**Crystals of three elements, with calculated isotopically pure lattice thermal conductivity at 300 K and Debye temperature**

Calculations with PET-OMat-S+D3(BJ) in UPET 0.3.1 gave the isotopically pure lattice thermal conductivity at 300 K and Debye temperature shown here. The table contains 11 crystals of three elements.

```
crystal                lattice thermal conductivity at 300 K, single isotopes (W/(m K))  elastic Debye temperature (K)
Mg2PI (R-3m)                                                                       2.61                         326.94
CuInS2 (P-4m2)                                                                     9.62                         271.87
Ga4In3As7 (R3m)                                                                   11.68                         263.30
Ga7Sb3As4 (R3m)                                                                   13.40                         276.18
Ga5InAs6 (P3m1)                                                                   13.71                         292.79
In4SbP3 (P-43m)                                                                   15.51                         253.09
Zn3CdO4 (Pmm2)                                                                    16.90                         336.84
YGaN2 (P-4m2)                                                                     24.01                         345.58
Al5InP6 (C222)                                                                    25.52                         470.60
TiCoAs (half-Heusler)                                                             32.48                         490.23
Al5AsP4 (Imm2)                                                                    40.88                         494.16
```

In most cases, the crystal with the higher isotopically pure lattice thermal conductivity at 300 K also has the higher Debye temperature. Some pairs break this pattern. In4SbP3 and Mg2PI form an exception. The isotopically pure lattice thermal conductivity at 300 K of In4SbP3 is 15.51 W/(m K), against 2.61 W/(m K) for Mg2PI. The Debye temperature of In4SbP3 is 253.09 K, which is lower than the 326.94 K of Mg2PI. Among these crystals, the isotopically pure lattice thermal conductivity at 300 K is highest for Al5AsP4 (40.88 W/(m K)). It is lowest for Mg2PI (2.61 W/(m K)).